Refractive index and effective electron mass of crystals that contain calcium

For this exercise we take 10 crystals that contain calcium and tabulate their refractive index and effective electron mass, values that were calculated with PBEsol using the unnamed plane-wave code. We should add that calculations like these do not establish that all of the crystals can be made. Some of them exist only on paper.

```
crystal	structure	long-wavelength refractive index	electron mass (mₑ)
CaCdSi2O6	C2/c	1.815	0.4
Ca3Nb2O8	C2/m	1.935	0.6
Ca5Br8Cl2	P4/n	1.960	1.0
BaSrCa2Nb2O9	P-3m1	2.001	0.8
CaPbCl4	R-3m	2.006	0.7
CaIn2O4	spinel	2.018	0.3
Ca2ZnO3	P-3m1	2.079	0.4
CaZnO2	P-4m2	2.142	0.3
CaMg2ZnCd2S6	Cm	2.237	0.2
CaMgGaAgSe4	I-4	2.500	0.2
```

Compare CaPbCl4 and CaIn2O4. Their refractive index is almost equal (2.006 and 2.018), while the effective electron mass is 0.7 mₑ for the first and 0.3 mₑ for the second. Broadly speaking, the crystals with a higher refractive index are those with a smaller effective electron mass, though the link is a tendency rather than a rule.

One exception is BaSrCa2Nb2O9 compared with CaCdSi2O6. Its refractive index of 2.001 exceeds the 1.815 of CaCdSi2O6, while its effective electron mass of 0.8 mₑ is larger than the 0.4 mₑ of CaCdSi2O6. Averaging the effective electron mass over the 3 crystals that contain zinc gives 0.3 mₑ, compared with 0.6 mₑ for the rest.